We calculated the mean nearest-neighbour distance, band gap, elastic constant C11 and density of 10 crystals that contain oxygen with optB88-vdW, using SIESTA 5.4.2. The table shows the results.

| crystal | structure | mean nearest-neighbour distance (Å) | band gap (eV) | C11 (GPa) | density (g/cm³) |
|---|---|---|---|---|---|
| Na2O | Pn-3m | 2.1771 | 0.7 | 26 | 1.619 |
| PbO | P4/nmm | 2.3786 | 1.4 | 61 | 8.635 |
| Ag2O | Pn-3m | 2.0834 | 0.0 | 76 | 6.909 |
| HfSO | P2_13 | 2.2522 | 2.8 | 225 | 8.142 |
| SrCuO2 | P4/mmm | 2.1449 | 0.0 | 241 | 5.602 |
| CdO | rock salt | 2.3803 | 0.0 | 242 | 7.906 |
| ZrO2 | P4_2/mnm | 2.1136 | 3.4 | 246 | 5.224 |
| IrO2 | rutile | 1.9715 | 0.0 | 299 | 11.419 |
| HfO2 | P4_2/nmc | 2.0683 | 4.6 | 366 | 10.324 |
| SiO2 | P4_2/mnm | 1.7848 | 4.9 | 376 | 4.100 |

Crystals with a higher elastic constant C11 mostly have a smaller mean nearest-neighbour distance. CdO and Na2O break the pattern. The elastic constant C11 is 242 GPa for CdO and 26 GPa for Na2O, yet the mean nearest-neighbour distance of CdO, 2.3803 Å, is larger than the 2.1771 Å of Na2O. The highest elastic constant C11 belongs to SiO2, at 376 GPa, while Na2O has the lowest, at 26 GPa.